# The volume per atom and formation energy of crystals of four elements

The 11 crystals of four elements in the table below are compared by their volume per atom and formation energy, which were computed with VASP 6.6.1 at the BEEF-vdW level.

\begin{tabular}{lrrr}
\hline
crystal & structure & volume per atom (Å³) & formation energy (eV/atom) \\
\hline
BaNaNb2O6 & P4/mmm & 13.4 & -2.7541 \\
BaYSe2F & P4/mmm & 28.0 & -2.6298 \\
HfGe2SnO8 & I-4 & 10.8 & -2.0873 \\
NbMo2Te4Se2 & P3m1 & 26.4 & -0.4289 \\
Cu2AuPd6Sn3 & Pmmm & 16.8 & -0.3492 \\
MgCdSi2P4 & I-4 & 21.5 & -0.3312 \\
VMoSi2Ge2 & Aem2 & 14.1 & -0.2269 \\
ZnCu2GeTe4 & I-4 & 28.9 & -0.1911 \\
Cu4GeSnTe6 & Cm & 29.5 & -0.1159 \\
Cu2HgSnTe4 & Ama2 & 32.2 & -0.1140 \\
CdCu2SiTe4 & Aem2 & 29.9 & -0.0988 \\
\hline
\end{tabular}

There is a tendency in the table for a higher formation energy to go together with a larger volume per atom, even if not every crystal fits it. VMoSi2Ge2 does not follow this trend, however: its formation energy is higher than that of BaYSe2F (-0.2269 eV/atom against -2.6298 eV/atom), yet its volume per atom, 14.1 Å³, is smaller than the 28.0 Å³ of BaYSe2F. The formation energy ranges from -2.7541 eV/atom for BaNaNb2O6, which has the lowest formation energy, up to -0.0988 eV/atom for CdCu2SiTe4, which has the highest formation energy.